Calculated density of states near the Fermi level, bulk modulus and Debye temperature for crystals of the NiAs type

GPAW calculations at the r2SCAN level gave the density of states near the Fermi level, bulk modulus and Debye temperature of the 8 crystals of the NiAs type listed here.

| crystal | DOS within 0.2 eV of the Fermi level (states/eV per atom) | bulk modulus (GPa) | elastic Debye temperature (K) |
|---|---|---|---|
| GeSn | 0.50 | 59 | 206.0 |
| GaAs | 0.39 | 82 | 226.0 |
| TaC | 0.35 | 305 | 538.8 |
| TaAs | 0.33 | 181 | 372.8 |
| SiGe | 0.32 | 82 | 342.0 |
| HfC | 0.20 | 225 | 486.5 |
| SnTe | 0.15 | 40 | 188.8 |
| AlP | 0.12 | 113 | 561.8 |

The Debye temperature is highest for AlP (561.8 K) and lowest for SnTe (188.8 K). Crystals with a higher Debye temperature mostly have a higher bulk modulus. AlP runs against this: its Debye temperature is higher than that of HfC (561.8 K against 486.5 K), but its bulk modulus is lower (113 GPa against 225 GPa).